Values of minimum direct gaps for 9 crystals that contain magnesium. They were calculated in SIESTA with vdW-DF. Relaxation of the structures was done earlier, with PBE. Mean atomic mass comes from the formula alone, not from the calculations.

| crystal | minimum direct gap (eV) | mean atomic mass (u) |
|---|---|---|
| MgCdTe2 (Pmn2_1) | 1.51 | 98.0 |
| MgZnTe2 (Pmn2_1) | 1.81 | 86.2 |
| Y4MgZnSe8 (F-43m) | 0.86 | 76.9 |
| MgCdSn2O6 (R3) | 1.77 | 47.0 |
| MgCdGe2O6 (R3) | 2.44 | 37.8 |
| MgZn5O6 (P3m1) | 1.38 | 37.3 |
| MgZn2O3 (Imm2) | 1.82 | 33.8 |
| MgGeO3 (C2/c) | 2.63 | 29.0 |
| Mg3Al2N4 (C2/c) | 2.91 | 20.3 |

Minimum direct gap ranges from 0.86 eV for Y4MgZnSe8 to 2.91 eV for Mg3Al2N4. Minimum direct gap and mean atomic mass tend to move in opposite directions. Where the minimum direct gap is larger, the mean atomic mass is mostly lower. Compare MgZnTe2 with MgZn5O6. MgZnTe2 has the larger minimum direct gap (1.81 eV against 1.38 eV), but its mean atomic mass is higher (86.2 u against 37.3 u). MgCdTe2 and Y4MgZnSe8 also break the trend. MgCdTe2 has the larger minimum direct gap (1.51 eV against 0.86 eV), but its mean atomic mass of 98.0 u is higher than the 76.9 u of Y4MgZnSe8. Compare MgZnTe2 with MgZn2O3. Minimum direct gap: 1.81 eV and 1.82 eV, nearly the same. Mean atomic mass: 86.2 u and 33.8 u, clearly different. Split the table by whether the crystals contain zinc. The 4 that do have a mean minimum direct gap of 1.47 eV. The others average 2.25 eV.